## Computed minimum direct gaps of crystals of space group C2/c

For 10 crystals of space group C2/c, the minimum direct gaps were calculated with LDA in GPAW and collected in the table below. Before these calculations, all structures were relaxed with r2SCAN+D3(BJ). The mean atomic mass was worked out from the formula and was not part of the computed results.

```
crystal  minimum direct gap (eV)  mean atomic mass (u)
CF4                        11.28                  17.6
FeC5O5                      3.60                  17.8
SiF4                        7.75                  20.8
CCl4                        4.46                  30.8
RuO4                        2.40                  33.0
OsO4                        3.24                  50.8
PbF4                        1.61                  56.6
CBr4                        2.76                  66.3
TiBr4                       1.72                  73.5
CI4                         1.11                 103.9
```

Where the mean atomic mass was higher, the minimum direct gap was mostly smaller. SiF4 and FeC5O5 did not fit this. The mean atomic mass of SiF4 was higher (20.8 u against 17.8 u), but its minimum direct gap, 7.75 eV, was larger than the 3.60 eV of FeC5O5. The 3 crystals that contain fluorine had a mean minimum direct gap of 6.88 eV, the others one of 2.76 eV.